Calculated minimum direct gap, volume per atom and formation energy of crystals of two elements

For 9 crystals of two elements, the minimum direct gap, volume per atom and formation energy were calculated with PBE+D3 using CP2K 2026.2. The results are given in the table below.

| crystal | minimum direct gap (eV) | volume per atom (Å³) | formation energy (eV/atom) |
|---|---|---|---|
| SiC3 (P3m1) | 3.546 | 8.08 | 0.40 |
| BP (zinc blende) | 3.452 | 11.49 | -0.51 |
| In2O3 (R-3c) | 0.976 | 13.26 | -1.58 |
| SnO (P4/nmm) | 1.988 | 18.56 | -1.22 |
| SrO (zinc blende) | 3.373 | 21.91 | -2.61 |
| Sb2S3 (Pnma) | 1.248 | 24.81 | -0.31 |
| Sb2Se3 (Pnnm) | 0.243 | 27.47 | -0.20 |
| Bi2Se3 (R-3m) | 0.201 | 29.09 | -0.40 |
| GaTe (P-6m2) | 0.385 | 31.31 | -0.39 |

When the crystals were compared pairwise, the one with the larger volume per atom usually had the smaller minimum direct gap. An exception was SrO, whose volume per atom of 21.91 Å³ exceeded the 13.26 Å³ of In2O3, while its minimum direct gap of 3.373 eV was larger than the 0.976 eV of In2O3.